Using PBEsol in VASP 6.6.1, we calculated the volume per atom and formation energy of 17 crystals that contain iodine, and the results are listed below. The mean atomic mass is not a calculated result. It follows directly from the formula.

| crystal | structure | volume per atom (Å³) | mean atomic mass (u) | formation energy (eV/atom) |
|---|---|---|---|---|
| Ca6As2IBr3Cl2 | Pmm2 | 28.762 | 59.13 | -1.879 |
| MgAlSe2I | P2/m | 26.988 | 67.23 | -0.740 |
| Mg4CI4 | I4/mmm | 23.783 | 68.54 | -0.411 |
| Ca2SbI | P3m1 | 37.742 | 82.20 | -1.295 |
| Be2BiI | P3m1 | 25.485 | 88.48 | 0.229 |
| KLiAgI3 | Pmm2 | 34.486 | 89.10 | -1.094 |
| Cd2PI | R3m | 30.868 | 95.67 | -0.255 |
| K8SnPbI12 | P2/m | 40.397 | 98.25 | -1.369 |
| La2Mn2I | P-6m2 | 24.452 | 102.92 | -0.446 |
| Rb2Au2I3Cl3 | P1 | 34.430 | 105.19 | -0.948 |
| CsSnIBr2 | Amm2 | 40.674 | 107.67 | -1.280 |
| CsRbSnI5Cl | Imm2 | 41.115 | 111.89 | -1.164 |
| CsCuI3 | P6_3/mmc | 34.834 | 115.43 | -0.835 |
| AuPTeI | Pmc2_1 | 26.833 | 120.61 | -0.046 |
| CsSnI3 | Pnma | 42.806 | 126.46 | -1.137 |
| In4PbI6 | Pbam | 36.565 | 129.81 | -0.639 |
| PdPtI4 | Pc | 31.244 | 134.85 | -0.398 |

There is a general tendency for the formation energy to be lower in crystals whose volume per atom is larger. Exceptions exist. Take In4PbI6: its volume per atom, 36.565 Å³, is larger than that of Ca6As2IBr3Cl2, 28.762 Å³. Yet its formation energy, -0.639 eV/atom, is higher than that of Ca6As2IBr3Cl2, -1.879 eV/atom. Of all entries, CsSnI3 has the largest volume per atom at 42.806 Å³, and Mg4CI4 has the smallest volume per atom at 23.783 Å³. Of the crystals listed, 4 contain tin. Their mean volume per atom is 41.248 Å³, while the others have a mean of 30.498 Å³.